## Mean nearest-neighbour distance and formation energy of crystals of three elements

This table collects calculated mean nearest-neighbour distance and formation energy for 19 crystals of three elements, obtained with LDA in the unnamed plane-wave code. The mean atomic mass is fixed by the formula of each crystal.

```
crystal            mean atomic mass (u)  mean nearest-neighbour distance (Å)  formation energy (eV/atom)
ScInO3 (P6_3/mmc)                    42                                 2.06                       -2.73
Ti2GaP3 (P-6m2)                      43                                 2.46                       -0.74
Ga5As3P2 (R3m)                       64                                 2.37                       -0.35
TaNbO5 (Pmc2_1)                      51                                 1.84                       -2.93
ZrHfO4 (P2_1/c)                      56                                 2.07                       -3.76
Mg5CdTe6 (C2)                        83                                 2.86                       -0.74
Ba2Cl2O (Ibam)                       72                                 2.71                       -2.87
Mn2CoPd (Pmmm)                       69                                 2.47                        0.33
Co5NiPd2 (P3m1)                      71                                 2.43                        0.08
ReMoO6 (P42_12)                      47                                 1.85                       -2.10
Al2CuIr (Cmmm)                       77                                 2.51                       -0.44
Ba2Ge5Sn (Amm2)                      95                                 2.78                       -0.44
Cr3Fe3Ir2 (P-6m2)                    88                                 2.43                       -0.15
Ta4Ge3C (P-43m)                     119                                 2.20                        0.73
Mn2CoRu (Pmmm)                       67                                 2.43                        0.28
TaAgO3 (R-3c)                        67                                 2.04                       -2.24
Ba2Se3S (Pc)                         91                                 2.62                       -1.46
Zn3CdO4 (C2/m)                       47                                 2.10                       -1.45
GaAlN2 (Cmmm)                        31                                 1.88                       -1.18
```

The mean atomic mass and the mean nearest-neighbour distance tend to rise together across the table. The tendency does not hold for TaAgO3 and Ti2GaP3. Although TaAgO3 has a higher mean atomic mass, 67 u against 43 u, its mean nearest-neighbour distance of 2.04 Å is smaller than the 2.46 Å of Ti2GaP3. Ta4Ge3C and Ba2Cl2O also depart from the tendency. Although Ta4Ge3C has the higher mean atomic mass of the two (119 u against 72 u), its mean nearest-neighbour distance of 2.20 Å is smaller than the 2.71 Å found for Ba2Cl2O. Among these crystals, the mean nearest-neighbour distance is largest for Mg5CdTe6 (2.86 Å) and smallest for TaNbO5 (1.84 Å).